For 12 crystals that contain hafnium, the density and density of states near the Fermi level were computed with LDA in SIESTA, and the results appear in the table.

\begin{tabular}{lrrr}
\hline
crystal & structure & density (g/cm³) & DOS within 0.2 eV of the Fermi level (states/eV per atom) \\
\hline
Hf4CN3 & Cmmm & 14.0 & 0.258 \\
HfTaSe4 & C2/m & 8.5 & 0.352 \\
HfNbO4 & P-4m2 & 9.0 & 0.656 \\
HfAu & P4/nmm & 17.1 & 0.466 \\
Hf2Ti2TaN5 & R3m & 11.5 & 0.334 \\
HfTiCuP3 & Pmm2 & 7.2 & 0.416 \\
HfAg & P4/nmm & 13.1 & 0.495 \\
ZrHfTi2N4 & Pmmm & 8.4 & 0.388 \\
HfNbW2Mo2 & Imm2 & 13.5 & 0.582 \\
HfTiNb2C4 & C2/m & 8.8 & 0.312 \\
Hf2AlSi2 & Immm & 9.1 & 0.392 \\
HfSe & NiAs type & 11.6 & 0.263 \\
\hline
\end{tabular}

No crystal in the table exceeded the density of HfAu, which came to 17.1 g/cm³, and none fell below the 7.2 g/cm³ of HfTiCuP3. The densities did not follow the densities of states near the Fermi level in any evident way.

Not all of these crystals were necessarily makeable, and calculations like these could not tell. Some existed only on paper.